# Table of mean nearest-neighbour distance and formation energy, crystals of three elements

Calculated values (vdW-DF-cx, SIESTA) of the mean nearest-neighbour distance and formation energy are tabulated for 14 crystals of three elements.

| crystal | mean nearest-neighbour distance (Å) | formation energy (eV/atom) |
|---|---|---|
| La2ScNb (Pmm2) | 3.234 | 0.3996 |
| HgZnTe2 (P3m1) | 2.748 | -0.1774 |
| LiAlGe (half-Heusler) | 2.611 | -0.3088 |
| Sc2SnTe4 (R-3m) | 2.878 | -0.3820 |
| In2TeSe (Fmmm) | 2.923 | -0.3830 |
| ReMoSe4 (P-6m2) | 2.547 | -0.3843 |
| Na4HgP2 (R-3m) | 2.710 | -0.4188 |
| CaMgGe (half-Heusler) | 2.927 | -0.5568 |
| TiNiGe (Pnma) | 2.443 | -0.7033 |
| Mg5CdSe6 (P3m1) | 2.597 | -1.1740 |
| HfTa3N4 (C2/m) | 2.228 | -1.4531 |
| W2MoO9 (Cmmm) | 1.909 | -2.1264 |
| TiGa3O6 (R3) | 1.961 | -2.2028 |
| SrSnO3 (P4/mbm) | 2.183 | -2.4962 |

La2ScNb has the largest mean nearest-neighbour distance (3.234 Å) and W2MoO9 the smallest mean nearest-neighbour distance (1.909 Å). The mean nearest-neighbour distance and the formation energy tend to increase together. An exception is CaMgGe: its mean nearest-neighbour distance is larger than that of LiAlGe (2.927 Å against 2.611 Å), yet its formation energy is lower (-0.5568 eV/atom against -0.3088 eV/atom).